**Crystals of three elements: minimum direct gaps**

Calculated here with PBE in CP2K: minimum direct gaps of 17 crystals of three elements, one row per crystal. For the structures, a prior PBEsol relaxation was used. The mean atomic mass follows from the formula alone and is not an output of the runs.

| crystal | structure | minimum direct gap (eV) | mean atomic mass (u) |
|---|---|---|---|
| MgSiN2 | I-42d | 3.9 | 20.1 |
| ZrSi3O8 | Pmmm | 1.2 | 25.3 |
| Sc3AlN4 | C2/m | 1.4 | 27.2 |
| ZrSi2N4 | R3m | 2.2 | 29.1 |
| TiMnO3 | R3c | 1.0 | 30.2 |
| NaNbO3 | R3c | 2.7 | 32.8 |
| InHO2 | Pa-3 | 1.8 | 37.0 |
| Mg2Te3O8 | C2/c | 3.4 | 43.0 |
| Al4As3P | Amm2 | 1.5 | 45.5 |
| ScInN2 | Pm | 1.6 | 46.9 |
| Al2SbP | P-4m2 | 0.6 | 51.7 |
| SnTeO4 | Cmmm | 1.8 | 51.7 |
| Hf3SiO8 | P2/m | 3.0 | 57.6 |
| Cd2SnO4 | Pbam | 0.5 | 58.2 |
| Rb2CdCl4 | I4/mmm | 3.7 | 60.7 |
| K2HgO2 | I4/mmm | 2.3 | 62.2 |
| Ba3Zr2S7 | I4/mmm | 0.7 | 68.2 |

No clear relation between mean atomic mass and minimum direct gap shows up in this table. Hf3SiO8 and Cd2SnO4 have nearly the same mean atomic mass (57.6 u and 58.2 u), but their minimum direct gap differs clearly: 3.0 eV against 0.5 eV.

Looking down the minimum direct gap column, the values run from 0.5 eV for Cd2SnO4 to 3.9 eV for MgSiN2. Among the 3 crystals that contain aluminium, the mean minimum direct gap comes to 1.2 eV, while the others have a mean of 2.1 eV.